# Calculated formation energies for crystals of space group R3m that contain nitrogen

We calculate the formation energies of 14 crystals of space group R3m that contain nitrogen with PBE, running VASP, and collect the results in this table. The mean atomic mass does not come from the calculations. It follows directly from the formula.

| crystal | mean atomic mass (u) | formation energy (eV/atom) |
|---|---|---|
| HfTi4Nb2N7 | 47 | −1.5219 |
| InBN2 | 38 | 0.1923 |
| HfTi4V2N7 | 41 | −1.5015 |
| In5As4N | 89 | −0.0371 |
| Li2HN | 7 | −0.4281 |
| Ga2PN | 46 | −0.1832 |
| Hf2TiMoN4 | 70 | −1.3225 |
| AlGa7P6N2 | 46 | −0.3176 |
| Al3Ga2As3N2 | 47 | −0.2721 |
| KAg3H2N2 | 49 | 0.6083 |
| YSc2In2N5 | 48 | −0.9603 |
| Al2In2BN5 | 36 | −0.3721 |
| HfTi4Al2N7 | 37 | −1.5379 |
| Zr2Hf2NbN5 | 70 | −1.6138 |

The formation energy ranges from −1.6138 eV/atom for Zr2Hf2NbN5 to 0.6083 eV/atom for KAg3H2N2. Across these crystals, the formation energy and the mean atomic mass do not relate in any obvious pattern. The 5 crystals that contain hafnium have a mean formation energy of −1.4995 eV/atom. The others average −0.1967 eV/atom.